## Data set of elastic constant C44 and elastic constant C13 for crystals of space group P-42_1m that contain oxygen

The elastic constant C44 and elastic constant C13 given here for 8 crystals of space group P-42_1m that contain oxygen were obtained by calculation, using SevenNet-0 as implemented in SevenNet 0.13.0.

```json
[
  {"crystal": "TiRuO4", "C44 (GPa)": 70.16, "C13 (GPa)": 191},
  {"crystal": "Y2Si3As4O3", "C44 (GPa)": 18.48, "C13 (GPa)": 48},
  {"crystal": "MgBi2O6", "C44 (GPa)": 36.00, "C13 (GPa)": 84},
  {"crystal": "MgSb2O6", "C44 (GPa)": 65.85, "C13 (GPa)": 101},
  {"crystal": "PtIrO4", "C44 (GPa)": 52.72, "C13 (GPa)": 221},
  {"crystal": "TiSiO4", "C44 (GPa)": 131.60, "C13 (GPa)": 181},
  {"crystal": "Y2Si3P4O3", "C44 (GPa)": 29.78, "C13 (GPa)": 60},
  {"crystal": "MgAs2O6", "C44 (GPa)": 75.98, "C13 (GPa)": 109}
]
```

TiSiO4 has the highest elastic constant C44 in this set, 131.60 GPa, while Y2Si3As4O3 has the lowest, 18.48 GPa. The elastic constant C13 and the elastic constant C44 tend to go together in this table: a higher elastic constant C13 usually comes with a higher elastic constant C44. PtIrO4 and MgAs2O6 go against this tendency. The elastic constant C13 of PtIrO4 (221 GPa) is higher than that of MgAs2O6 (109 GPa), yet its elastic constant C44 (52.72 GPa) is lower than the elastic constant C44 of MgAs2O6 (75.98 GPa).